**On the substitution energy and distance to the site's neighbours of point defects in crystals that contain cadmium**

The following table gathers calculated substitution energy and distance to the site's neighbours for 10 point defects in crystals that contain cadmium. The calculations were performed in UPET 0.3.1 at the PET-OMat-S level.

```
crystal,crystal structure,defect,substitution energy (eV),mean distance to neighbours (Å)
Al2CdS4,spinel,"In-doped, cell of 28 atoms",0.80,2.502
CdSe,wurtzite,"V-doped, cell of 36 atoms",0.99,2.504
CdHg2Te3,P3m1,"As-doped, cell of 24 atoms",0.90,2.622
ScCd3,P6_3/mmc,"Lu-doped, cell of 24 atoms",0.03,3.169
CdHg4TeSe4,Imm2,"Tl-doped, cell of 30 atoms",0.03,2.793
Cd4Se3S,P-43m,"Br-doped, cell of 32 atoms",-0.06,2.965
CdSnO3,R32,"Sb-doped, cell of 30 atoms",0.86,2.070
MgZnCdO3,P2_1/m,"Au-doped, cell of 24 atoms",3.07,2.399
Zn2Cd2HgS5,R3m,"Te-doped, cell of 30 atoms",0.47,2.710
CdTe,wurtzite,"Cu-doped, cell of 36 atoms",0.93,2.630
```

On the whole, crystals with a larger distance to the site's neighbours have a lower substitution energy, though the tendency is not without exceptions. The tendency does not hold for V-doped CdSe and Sb-doped CdSnO3. Although the distance to the site's neighbours of V-doped CdSe is larger (2.504 Å as against 2.070 Å), its substitution energy of 0.99 eV is higher than the 0.86 eV of Sb-doped CdSnO3. The distance to the site's neighbours is largest for Lu-doped ScCd3, with 3.169 Å, and smallest for Sb-doped CdSnO3, with 2.070 Å.

Each defect is treated as neutral, with its energy referred to the pure elements as the source or sink of atoms.